Point defects in crystals that contain zinc, with calculated maximum shift of a host atom and outward shift of the neighbours

Here you will find 15 point defects in crystals that contain zinc, each with its maximum shift of a host atom and outward shift of the neighbours. None of these values are measured. They come from Stillinger-Weber calculations run in LAMMPS 22 Jul 2025.

| crystal | crystal structure | defect | max. shift of a host atom (Å) | mean outward shift of neighbours (Å) |
|---|---|---|---|---|
| Zn4Te2SeS | Cm | Te-on-S antisite, cell of 32 atoms | 0.21 | 0.204 |
| ZnCd3Te2Se2 | P3m1 | Cd-on-Se antisite (next to 1 Cd and 3 Zn), cell of 32 atoms | 0.17 | 0.164 |
| Zn2SeS | P-4m2 | Zn-on-S antisite, cell of 32 atoms | 0.13 | 0.132 |
| Zn7HgSe2S6 | Cm | Zn-on-S antisite (site 5 of 6), cell of 32 atoms | 0.18 | 0.119 |
| ZnCd3S4 | P3m1 | Cd-on-Zn antisite, cell of 32 atoms | 0.16 | 0.119 |
| Zn3Te2Se | P3m1 | Te-on-Se antisite, cell of 24 atoms | 0.13 | 0.118 |
| Zn2CdSe3 | P3m1 | Cd-on-Zn antisite (site 4 of 4), cell of 48 atoms | 0.14 | 0.110 |
| Zn5SeS4 | R3m | S vacancy (site 4 of 4), cell of 29 atoms | 0.05 | -0.029 |
| Zn4SeS3 | P3m1 | S-on-Se antisite, cell of 32 atoms | 0.08 | -0.068 |
| Zn2Cd2Se3S | Pm | S-on-Se antisite (site 3 of 3), cell of 32 atoms | 0.08 | -0.069 |
| Zn3TeSeS | P3m1 | S-on-Se antisite, cell of 24 atoms | 0.09 | -0.071 |
| Zn3Hg2SeS4 | R3m | Zn-on-Hg antisite (next to 4 S), cell of 30 atoms | 0.17 | -0.143 |
| Zn6SeS5 | P3m1 | Zn vacancy (site 2 of 6), cell of 35 atoms | 0.30 | -0.212 |
| CdZnS2 | R3m | Cd vacancy, cell of 27 atoms | 0.43 | -0.265 |
| Zn2CdS3 | P3m1 | Zn vacancy (site 2 of 4), cell of 35 atoms | 0.34 | -0.330 |

Knowing the outward shift of the neighbours of a crystal in this table tells you little about its maximum shift of a host atom. The Te-on-S antisite in Zn4Te2SeS has the largest outward shift of the neighbours in the table, at 0.204 Å. The smallest outward shift of the neighbours belongs to the Zn vacancy in Zn2CdS3, at -0.330 Å.